### Table of electron affinity, ionisation energy and minimum direct gap for films with (010) faces

I ran HSE06@PBE calculations in GPAW 26.7.0 for 11 films with (010) faces, and the table collects the resulting electron affinity, ionisation energy and minimum direct gap. All structures used here come from an earlier relaxation with PBE.

```
crystal          crystal structure    film  electron affinity (eV)  ionisation energy (eV)  minimum direct gap (eV)
Mg3Zn3Se5S(010)                 Cm  12.3 Å                    3.62                     6.7                     3.04
GaInAsP(010)                Pmc2_1  21.5 Å                    4.02                     5.2                     1.16
Ga3InN4(010)                    Cm   6.6 Å                    4.23                     6.4                     2.21
MgSiAs2(010)                Pna2_1   4.2 Å                    3.90                     6.0                     2.07
LaBO3(010)                  P2_1/m   7.7 Å                    1.35                     7.4                     6.10
LaLuO3(010)                 P2_1/m   7.5 Å                    1.17                     5.7                     4.75
GaAlP2(010)                 Pmc2_1  13.4 Å                    3.82                     5.9                     2.37
HfO2(010)                   P2_1/c   7.8 Å                    1.60                     5.0                     3.40
Ga3AlN4(010)                    Cm   4.8 Å                    3.82                     6.4                     2.55
Al3GaAs3P(010)                  Cm   8.0 Å                    3.90                     5.8                     2.21
YAl3N4(010)                     Cm   6.6 Å                    2.12                     5.2                     3.18
```

The largest minimum direct gap in the table belongs to LaBO3(010) (6.10 eV), and the smallest to GaInAsP(010) (1.16 eV). In most cases, a crystal whose minimum direct gap is larger has an electron affinity that is smaller. The trend does not hold everywhere. Ga3InN4(010) has a larger minimum direct gap than MgSiAs2(010) (2.21 eV vs. 2.07 eV), and still its electron affinity (4.23 eV) is larger than that of MgSiAs2(010) (3.90 eV). If you take only the 3 crystals that contain oxygen, their mean minimum direct gap is 4.75 eV. For the others it is 2.35 eV.